## Table of lattice parameter a, density, maximum zone-centre phonon frequency without LO shift and minimum optical phonon frequency for crystals of the CdI2 type

This table covers 8 crystals of the CdI2 type. It gives their lattice parameter a, density, maximum zone-centre phonon frequency without LO shift and minimum optical phonon frequency, calculated with PBEsol. The program was the unnamed code.

| crystal | a (Å) | density (g/cm³) | max. phonon at Γ, no LO shift (cm⁻¹) | min. optical phonon at Γ (cm⁻¹) |
|---|---|---|---|---|
| Ti2N | 2.970 | 5.027 | 593.08 | 197 |
| Mo2C | 3.030 | 9.204 | 624.46 | 201 |
| Ta2C | 3.095 | 15.206 | 666.92 | 129 |
| In2Ni | 3.186 | 8.493 | 210.68 | 64 |
| Hf2N | 3.205 | 13.497 | 519.43 | 113 |
| Zr2N | 3.256 | 6.815 | 508.91 | 145 |
| In2Cu | 3.322 | 8.095 | 180.24 | 60 |
| BaGe2 | 4.221 | 5.807 | 212.63 | 104 |

The maximum zone-centre phonon frequency without LO shift and the lattice parameter a tend to move in opposite directions. A higher maximum zone-centre phonon frequency without LO shift usually comes with a smaller lattice parameter a. Compare Ta2C and Ti2N. The maximum zone-centre phonon frequency without LO shift of Ta2C is higher: 666.92 cm⁻¹ against 593.08 cm⁻¹. But its lattice parameter a is larger: 3.095 Å against 2.970 Å.

The tendency also fails for Zr2N compared with In2Ni. Zr2N has the higher maximum zone-centre phonon frequency without LO shift (508.91 cm⁻¹ against 210.68 cm⁻¹). Its lattice parameter a is nevertheless larger (3.256 Å against 3.186 Å). A close maximum zone-centre phonon frequency without LO shift does not imply a close lattice parameter a. For In2Ni the values are 210.68 cm⁻¹ and 3.186 Å. For BaGe2 they are 212.63 cm⁻¹ and 4.221 Å.